For 9 point defects in crystals that contain fluorine I give here the maximum atomic spin moment and gap between filled and empty levels. The values come from my own calculations with LDA, run in CP2K. The structures used here had been relaxed beforehand with r2SCAN, not with the method of the calculations themselves.

| crystal | crystal structure | defect | max. spin moment of an atom (μB) | gap between filled and empty levels (eV) |
|---|---|---|---|---|
| CaCrF4 | I4/mcm | H-doped, cell of 24 atoms | 4.05 | 1.258 |
| CrF3 | R-3c | F vacancy, cell of 31 atoms | 3.44 | 0.066 |
| MoBiF6 | R-3 | Bi-on-Mo antisite, cell of 32 atoms | 2.86 | 1.157 |
| PbClF | P4/nmm | S-doped, cell of 24 atoms | 0.84 | 0.146 |
| AlF3 | R-3c | H interstitial, cell of 33 atoms | 0.72 | 2.559 |
| K2NaAlF6 | Fm-3m | F vacancy, cell of 39 atoms | 0.62 | 0.702 |
| PbF2 | Pnma | F vacancy (3-fold site), cell of 23 atoms | 0.52 | 0.039 |
| AgHF2 | R-3m | H vacancy, cell of 31 atoms | 0.11 | 0.000 |
| NaBiF4 | R-3m | Cd-doped, cell of 24 atoms | 0.08 | 0.000 |

On the whole, the maximum atomic spin moment is larger where the gap between filled and empty levels is larger. The tendency does not hold for the H interstitial in AlF3 and the F vacancy in CrF3: with 2.559 eV the gap between filled and empty levels of the H interstitial in AlF3 is larger than the 0.066 eV of the F vacancy in CrF3, while the maximum atomic spin moment of the H interstitial in AlF3, 0.72 μB, is smaller than that of the F vacancy in CrF3, 3.44 μB.